Below are the density and Debye temperature of 9 crystals of space group P-3m1. They were calculated with SIESTA, using RPBE. The calculations did not settle whether every crystal listed can be made. Some are known only on paper.

```
crystal     density (g/cm³)  elastic Debye temperature (K)
TiMoN2                  7.1                         816.85
CdPb2S3                 6.6                         211.02
CdPb2Te3                7.3                         162.12
GaInCu2O4               5.8                         332.87
ScGaCu2O4               5.0                         427.40
CdPb2Se3                7.2                         176.20
HfMoN2                 11.2                         587.51
Lu2Mg9Sc                3.4                         241.59
Ba2AgAuBi2              7.8                         162.98
```

The calculated density was highest for HfMoN2 (11.2 g/cm³) and lowest for Lu2Mg9Sc (3.4 g/cm³). No clear relation between density and Debye temperature was seen in this table. A similar density did not mean a similar Debye temperature: TiMoN2 and CdPb2Se3 had 7.1 g/cm³ and 7.2 g/cm³, yet 816.85 K and 176.20 K. For CdPb2S3 6.6 g/cm³, CdPb2Se3 7.2 g/cm³, CdPb2Te3 7.3 g/cm³, in which one element moved down its group, the density went up at every step.